## Calculated density and volume per atom for crystals that contain titanium

The table covers 15 crystals that contain titanium. Its columns give the density and volume per atom, computed with PBE in the unnamed plane-wave code. Bear in mind that the mean atomic mass is not a computed value. The formula fixes it. Volumes from PBE tend to be a little too large. So the densities are a little too low.

```
crystal              mean atomic mass (u)  density (g/cm³)  volume per atom (Å³)
TiH2 (I4/mmm)                          17              3.8                   7.2
Ti2C5 (P-6m2)                          22              2.9                  12.9
LaTiH3 (P4/mmm)                        38              4.4                  14.2
Ti3Al3Cu2 (P4/mmm)                     44              4.9                  15.0
Ti3PdSi (Cmmm)                         56              5.7                  16.2
Ti2SiGe2 (P-3m1)                       54              5.4                  16.5
Ti2Cl (P6/mmm)                         44              4.1                  17.8
Ti2SnS (P6_3/mmc)                      62              5.7                  17.9
Ti5Si (P4/mmm)                         45              3.9                  19.1
Rb2TiNiC6N6 (Fm-3m)                    27              2.3                  19.5
HfTi2Si2 (P-6m2)                       66              4.5                  24.1
TiNbTe3 (P-31m)                       105              6.9                  25.3
KTi2 (fluorite)                        45              2.8                  27.1
TiTe2 (fluorite)                      101              6.2                  27.2
TiSn5 (P4/mmm)                        107              3.6                  49.3
```

Crystals with a higher mean atomic mass tend to have a larger volume per atom as well. The rule is not strict. Ti3PdSi and Rb2TiNiC6N6 break the pattern. With 56 u against 27 u, Ti3PdSi has the higher mean atomic mass. Its volume per atom of 16.2 Å³ is smaller than the 19.5 Å³ of Rb2TiNiC6N6.